## The volumes per atom of crystals that contain yttrium

Calculations with PBE, run in SIESTA, supply the volumes per atom of the 12 crystals that contain yttrium in the table. The calculations play no part in the mean atomic mass, which the formula already gives.

\begin{tabular}{lrrr}
\hline
crystal & structure & mean atomic mass (u) & volume per atom (Å³) \\
\hline
YHO2 & Pmn2\_1 & 30 & 11.7 \\
YMg & CsCl type & 57 & 27.5 \\
YScO3 & Pnma & 36 & 12.5 \\
YNbO4 & P2/c & 41 & 12.5 \\
YB2 & P6/mmm & 37 & 12.1 \\
YTaO4 & P-4m2 & 56 & 11.7 \\
CsYCdTe3 & Cmcm & 120 & 38.8 \\
YIr2 & cubic Laves & 158 & 18.1 \\
Y2Ga3N5 & I4/mmm & 46 & 12.3 \\
Y3SiGeF & P-4m2 & 64 & 23.8 \\
YB6 & Pm-3m & 22 & 10.0 \\
Cs2NaYCl6 & Fm-3m & 59 & 32.0 \\
\hline
\end{tabular}

On the whole, the mean atomic mass grows with the volume per atom: where the volume per atom is larger, the mean atomic mass is mostly higher too. Compare YScO3 with YTaO4: the volume per atom of YScO3, 12.5 Å³, exceeds that of YTaO4, 11.7 Å³, yet the mean atomic mass of YScO3, 36 u, is lower than the 56 u of YTaO4. CsYCdTe3 has the largest volume per atom in the table, 38.8 Å³, and YB6 the smallest, 10.0 Å³.